The following table reports calculated distance to the site's neighbours, maximum gap near the Fermi level and change in volume per atom for 13 point defects in crystals that contain titanium. The calculations were made with PBEsol, and the unnamed code was used throughout.

| crystal | crystal structure | defect | mean distance to neighbours (Å) | max. gap near the Fermi level (eV) | change in volume (%) |
|---|---|---|---|---|---|
| BaTiO3 | P4mm | Y-doped, cell of 40 atoms | 2.750 | 2.0 | -1.8 |
| SrTiO3 | I4/mcm | Zr-doped, cell of 40 atoms | 2.582 | 2.6 | -1.6 |
| Zr2HfTiO8 | I-42m | Nb-doped, cell of 60 atoms | 2.150 | 2.9 | -0.4 |
| Ti4Bi2O11 | C2/m | Cd-doped, cell of 51 atoms | 2.328 | 2.1 | 0.2 |
| TiO2 | I4_1/amd | 5.56% Pd | 1.974 | 1.7 | 0.3 |
| Hf3TiO8 | P-43m | Nb-doped, cell of 48 atoms | 1.934 | 3.4 | 0.3 |
| HfTi3O8 | Cm | 4.17% N | 1.920 | 0.9 | 0.4 |
| HfTiO4 | I-4m2 | Pd-doped, cell of 30 atoms | 2.008 | 1.4 | 0.5 |
| Ba2ZrTiO6 | Fm-3m | F-doped, cell of 40 atoms | 2.155 | 2.5 | 0.5 |
| Ti2Pt2SiGe | P-4m2 | 12.5% Ta, −0.75% biaxial strain in the (001) plane | 2.528 | 0.9 | 0.6 |
| Sr2Ti3O8 | C2/m | Ta-doped, cell of 26 atoms | 2.003 | 3.0 | 1.7 |
| Mg2TiO4 | spinel | 3.12% Cl | 2.392 | 3.6 | 2.1 |
| CaTiGeO5 | C2/c | In-doped, cell of 32 atoms | 2.129 | 3.1 | 2.4 |

For the crystals listed, knowledge of the change in volume per atom gives little indication of the maximum gap near the Fermi level.